## Calculated band gap, mean nearest-neighbour distance and surface energy of films that contain aluminium

The table gives the band gap, mean nearest-neighbour distance and surface energy calculated for 6 films that contain aluminium. The calculations were performed with VASP 6.6.1 at the PBEsol level.

| crystal | crystal structure | film | band gap (eV) | mean nearest-neighbour distance (Å) | surface energy (J/m²) |
|---|---|---|---|---|---|
| TaAlO4(001) | C2/m | 18.5 Å | 3.77 | 1.87 | 0.90 |
| HfAlNi(10-10) | P-62m | 5.9 Å | 0.00 | 2.50 | 2.46 |
| Al2Ga3Sb5(11-20) | R3m | 6.5 Å | 0.00 | 2.65 | 0.60 |
| MgAl2(10-11) | P-3m1 | 7.6 Å | 0.00 | 2.83 | 0.80 |
| Al2NiCu(110) | P4/mmm | 8.2 Å | 0.00 | 2.46 | 1.51 |
| AlFe2Co(110) | P4/mmm | 3.9 Å | 0.00 | 2.36 | 2.29 |

In most cases, the mean nearest-neighbour distance is smaller where the band gap is larger. The mean nearest-neighbour distance ranges from 1.87 Å for TaAlO4(001) to 2.83 Å for MgAl2(10-11).